**Mean nearest-neighbour distance and formation energy of crystals that contain oxygen**

For 15 crystals that contain oxygen I calculated mean nearest-neighbour distance and formation energy with r2SCAN. The runs were done in VASP, and the results are in the table. Note on the mass column: it is determined by the formula and involves no calculation.

```
crystal       structure  mean nearest-neighbour distance (Å)  formation energy (eV/atom)  mean atomic mass (u)
GdLuO3            P-3m1                                2.267                     -3.7672                    76
Na2TaNbO6          Pmm2                                2.033                     -2.8386                    42
LiNb2O5            Pnma                                1.886                     -2.7196                    34
La2YCu3O6          C2/m                                1.953                     -2.5712                    54
Li2TiWO6         P4/mmm                                1.982                     -2.5580                    34
Sr2Ti2Bi2OF2     I4/mmm                                2.447                     -2.3638                    83
MgZnO2              R3m                                1.967                     -2.2802                    30
Sr2CrPbO6         Fm-3m                                2.119                     -2.2136                    53
Sr2FePbO6          I4/m                                2.078                     -2.0684                    53
Ba2CdGeO5          Pmm2                                2.115                     -2.0648                    60
MgZn2CdO4            Pm                                1.992                     -1.8323                    41
RbAsO2             Pbcm                                2.022                     -1.6773                    48
CrMoO6           P4/mmm                                1.833                     -1.5462                    30
WSiC2O8              Pm                                1.474                     -1.2400                    30
KAg2AsO4          I-42m                                2.013                     -1.1711                    49
```

Crystals with a higher mean atomic mass tend to have a larger mean nearest-neighbour distance as well, though not without exceptions. La2YCu3O6 and Na2TaNbO6 do not fit the tendency. The mean atomic mass of La2YCu3O6 is higher (54 u against 42 u), while its mean nearest-neighbour distance is smaller (1.953 Å against 2.033 Å). Mean nearest-neighbour distance ranges from 1.474 Å for WSiC2O8 to 2.447 Å for Sr2Ti2Bi2OF2.

Keep in mind that a calculation like this says nothing about whether each crystal can actually be made, and some are purely hypothetical.